# Effective hole mass and minimum direct gap across crystals that contain silicon

This table gives effective hole mass and minimum direct gap for 6 crystals that contain silicon. Calculations done in GPAW 26.7.0 at the r2SCAN level. Geometry came from an earlier relaxation with PBE, not with the method used here. Mean atomic mass here is a formula value, not an output of the runs.

\begin{tabular}{lrrrr}
\hline
crystal & structure & hole mass (mₑ) & minimum direct gap (eV) & mean atomic mass (u) \\
\hline
NbSi2BiO8 & I-4m2 & 0.59 & 1.23 & 40.50 \\
ZnSiN2 & R3m & 0.65 & 1.01 & 30.37 \\
ZnSiN2 & P3m1 & 0.70 & 1.05 & 30.37 \\
ZrSi5C6 & P3m1 & 0.83 & 1.24 & 25.31 \\
Si2Ge3SnN8 & Pm & 1.53 & 2.50 & 36.06 \\
HfSiO4 & I4\_1md & 1.79 & 3.91 & 45.10 \\
\hline
\end{tabular}

Crystals with a larger effective hole mass mostly have a larger minimum direct gap too. Not without exceptions. Not all pairs follow. For ZnSiN2 (R3m), effective hole mass is 0.65 mₑ and minimum direct gap is 1.01 eV. For NbSi2BiO8, effective hole mass is 0.59 mₑ and minimum direct gap is 1.23 eV. So the larger effective hole mass comes with the smaller minimum direct gap here. The effective hole mass of HfSiO4 is the largest here, 1.79 mₑ. That of NbSi2BiO8 is the smallest, 0.59 mₑ.